For 12 crystals of space group I-42m we calculated the volume per atom and density with PBE in VASP, and the table collects the results. The column with the mean atomic mass needs no calculation at all. You can read it off the formula.

| crystal | volume per atom (Å³) | density (g/cm³) | mean atomic mass (u) |
|---|---|---|---|
| Ca4SiSe2 | 40.1 | 2.046 | 49 |
| CdSnBi2Te4 | 30.6 | 7.862 | 145 |
| Al3GaSb4 | 30.2 | 4.382 | 80 |
| Cd3HgSe4 | 30.2 | 5.873 | 107 |
| Zn4Se3S | 22.7 | 4.853 | 66 |
| Zn4SeS3 | 21.0 | 4.322 | 55 |
| Al3BAs4 | 20.9 | 3.895 | 49 |
| Si | 20.7 | 2.257 | 28 |
| B4Bi3P | 18.1 | 8.019 | 88 |
| BP | 15.7 | 2.207 | 21 |
| Zn4SeO3 | 14.6 | 5.512 | 49 |
| AlN | 10.3 | 3.293 | 20 |

The density spans from 2.046 g/cm³ for Ca4SiSe2 up to 8.019 g/cm³ for B4Bi3P. Roughly speaking, the crystals that have the higher mean atomic mass are also the ones with the higher density, though there are exceptions. Ca4SiSe2 and AlN go against the trend. Ca4SiSe2 has the higher mean atomic mass of the two (49 u versus 20 u), but its density of 2.046 g/cm³ is lower than the 3.293 g/cm³ we get for AlN. Why is Ca4SiSe2 less dense than AlN when its atoms are heavier? They take up more room (40.1 Å³ per atom against 10.3 Å³), and density is mean atomic mass over volume per atom. That fully accounts for it. There is a further exception when you compare Al3GaSb4 with Zn4SeO3. The mean atomic mass of Al3GaSb4 is higher (80 u versus 49 u). Its density is nevertheless lower, 4.382 g/cm³ against 5.512 g/cm³ for Zn4SeO3. Here Al3GaSb4 has heavier atoms than Zn4SeO3 and is still less dense. The explanation is the volume: each atom of Al3GaSb4 takes 30.2 Å³, each atom of Zn4SeO3 only 14.6 Å³. Density is mean atomic mass divided by volume per atom, so nothing else is needed.